Calculated values only: volume per atom, bulk modulus and transverse speed of sound of 10 crystals of four elements, obtained with the unnamed code at the PBEsol level.

```
crystal,volume per atom (Å³),bulk modulus (GPa),transverse speed of sound (km/s)
TiNbCN (C2/m),10.22,301.3,5.370
Ti2NbVN4 (Cmmm),9.39,316.6,5.325
ZrAl2PbO6 (P4/mmm),10.13,206.4,4.198
Lu5Y2GaN8 (P4/mmm),13.03,178.6,3.692
TiSi2GeO8 (C2),16.53,8.7,2.999
Rb2KTa3O9 (P3m1),12.93,157.1,2.705
Ga3CuP2Te2 (P-4m2),23.24,69.1,2.603
GaIn3As2P2 (P-4m2),25.33,63.2,2.497
In6SbAsP4 (C222),27.24,59.2,2.330
Ba2Ag2BiAs (P-3m1),29.41,45.1,1.903
```

The transverse speed of sound ranges from 1.903 km/s for Ba2Ag2BiAs to 5.370 km/s for TiNbCN. The transverse speed of sound mostly runs against the volume per atom here, with some exceptions. Compare TiNbCN with Ti2NbVN4. The volume per atom of TiNbCN is 10.22 Å³, that of Ti2NbVN4 9.39 Å³, and yet the transverse speed of sound of TiNbCN (5.370 km/s) is higher than that of Ti2NbVN4 (5.325 km/s). The 3 crystals that contain nitrogen have a mean transverse speed of sound of 4.796 km/s. The others average 2.748 km/s.